# A table of maximum atomic spin moment and gap between filled and empty levels for point defects in crystals that contain niobium

The table below collects the maximum atomic spin moment and gap between filled and empty levels of 13 point defects in crystals that contain niobium, all of them calculated with PBEsol in CP2K.

```json
[
  {"crystal": "NaLiNb2O6", "crystal structure": "R3", "defect": "Na vacancy, cell of 39 atoms", "max. spin moment of an atom (μB)": 0.1, "gap between filled and empty levels (eV)": 0.000},
  {"crystal": "LiNbF6", "crystal structure": "R-3", "defect": "16.7% O", "max. spin moment of an atom (μB)": 0.9, "gap between filled and empty levels (eV)": 0.494},
  {"crystal": "ScNbGe2O8", "crystal structure": "I-4", "defect": "Ge vacancy (site 1 of 2), cell of 23 atoms", "max. spin moment of an atom (μB)": 0.7, "gap between filled and empty levels (eV)": 0.142},
  {"crystal": "TaNbAl2N4O2", "crystal structure": "P1", "defect": "N vacancy (site 1 of 4), cell of 29 atoms", "max. spin moment of an atom (μB)": 0.4, "gap between filled and empty levels (eV)": 0.184},
  {"crystal": "K2TaNbO6", "crystal structure": "P4/mmm", "defect": "O vacancy (next to 2 Nb), cell of 29 atoms", "max. spin moment of an atom (μB)": 0.0, "gap between filled and empty levels (eV)": 0.000},
  {"crystal": "Li2NbSbO6", "crystal structure": "R-3", "defect": "Li vacancy, cell of 39 atoms", "max. spin moment of an atom (μB)": 0.1, "gap between filled and empty levels (eV)": 0.000},
  {"crystal": "TaNbO5", "crystal structure": "Pmm2", "defect": "2.5% N", "max. spin moment of an atom (μB)": 0.8, "gap between filled and empty levels (eV)": 0.466},
  {"crystal": "NbBiO4", "crystal structure": "Pnna", "defect": "Ge-doped, cell of 48 atoms", "max. spin moment of an atom (μB)": 0.6, "gap between filled and empty levels (eV)": 0.754},
  {"crystal": "KNbO3", "crystal structure": "R3m", "defect": "Ir-doped, cell of 45 atoms", "max. spin moment of an atom (μB)": 1.0, "gap between filled and empty levels (eV)": 0.000},
  {"crystal": "NbFePb2O6", "crystal structure": "Pmm2", "defect": "16.7% N", "max. spin moment of an atom (μB)": 3.2, "gap between filled and empty levels (eV)": 0.000},
  {"crystal": "YScNb2O8", "crystal structure": "P2", "defect": "Nb interstitial, cell of 25 atoms", "max. spin moment of an atom (μB)": 0.5, "gap between filled and empty levels (eV)": 0.000},
  {"crystal": "YNbO4", "crystal structure": "P2/c", "defect": "Nb vacancy, cell of 23 atoms", "max. spin moment of an atom (μB)": 1.0, "gap between filled and empty levels (eV)": 0.000},
  {"crystal": "NbCu3S4", "crystal structure": "P-43m", "defect": "Co-doped, cell of 32 atoms", "max. spin moment of an atom (μB)": 1.7, "gap between filled and empty levels (eV)": 0.372}
]
```

In this table the maximum atomic spin moment does not follow the gap between filled and empty levels in any evident manner. The largest maximum atomic spin moment in the table belongs to NbFePb2O6 with 16.7% N and the smallest to the O vacancy in K2TaNbO6, the two values being 3.2 μB and 0.0 μB.